# Results for crystals of space group Cmmm: formation energy and volume per atom

Listed are 6 crystals of space group Cmmm with their formation energy and volume per atom, as calculated by r2SCAN in the unnamed plane-wave code. Mean atomic masses were determined from the formulae and are not outputs of the calculations.

| crystal | mean atomic mass (u) | formation energy (eV/atom) | volume per atom (Å³) |
|---|---|---|---|
| Mg2NiH4 | 15.90 | -0.18 | 9.133 |
| Ti6CN5 | 30.77 | -1.82 | 9.577 |
| TaNb3O8 | 48.97 | -2.78 | 11.810 |
| V5Al | 46.95 | -0.13 | 13.572 |
| VW3 | 150.62 | -0.06 | 15.265 |
| TaNb3S8 | 59.68 | -1.08 | 20.357 |

A larger volume per atom mostly goes with a higher mean atomic mass. An exception is seen for V5Al and TaNb3O8: V5Al has the larger volume per atom of the two (13.572 Å³ against 11.810 Å³), yet its mean atomic mass is lower (46.95 u against 48.97 u).